**Formation energy, mean nearest-neighbour distance and density for crystals of space group R-3m**

We calculated the formation energy, mean nearest-neighbour distance and density of 9 crystals of space group R-3m. The method was MACE-MPA-0, and the program was MACE 0.3.16. The results are in the table. The mean atomic mass was not a result of the calculations. It followed from the formula.

| crystal | formation energy (eV/atom) | mean atomic mass (u) | mean nearest-neighbour distance (Å) | density (g/cm³) |
|---|---|---|---|---|
| Mg3ZnO4 | -2.484 | 25.29 | 2.1280 | 4.296 |
| Sc4Al3N7 | -1.586 | 25.63 | 2.1549 | 4.159 |
| CaTi4Se8 | -1.291 | 66.41 | 2.5958 | 4.484 |
| LiInSe2 | -0.813 | 69.93 | 2.7923 | 5.308 |
| NaBiSe2 | -0.753 | 97.48 | 3.0015 | 5.845 |
| GeSnS2 | -0.293 | 63.86 | 2.7919 | 4.699 |
| Zn2SbBr | -0.194 | 83.11 | 2.8099 | 5.882 |
| ZnCu | -0.064 | 64.46 | 2.6166 | 8.175 |
| AgMo | 0.544 | 101.91 | 2.7734 | 10.283 |

Of all the crystals, AgMo reached the highest formation energy: 0.544 eV/atom. Mg3ZnO4 had the lowest formation energy: -2.484 eV/atom. Formation energy and density tended to rise together. A higher formation energy usually came with a higher density. Compare Sc4Al3N7 with Mg3ZnO4. The formation energy of Sc4Al3N7 was -1.586 eV/atom, that of Mg3ZnO4 was -2.484 eV/atom. The density came to 4.159 g/cm³ and 4.296 g/cm³. So the density of Sc4Al3N7 was lower, against the tendency.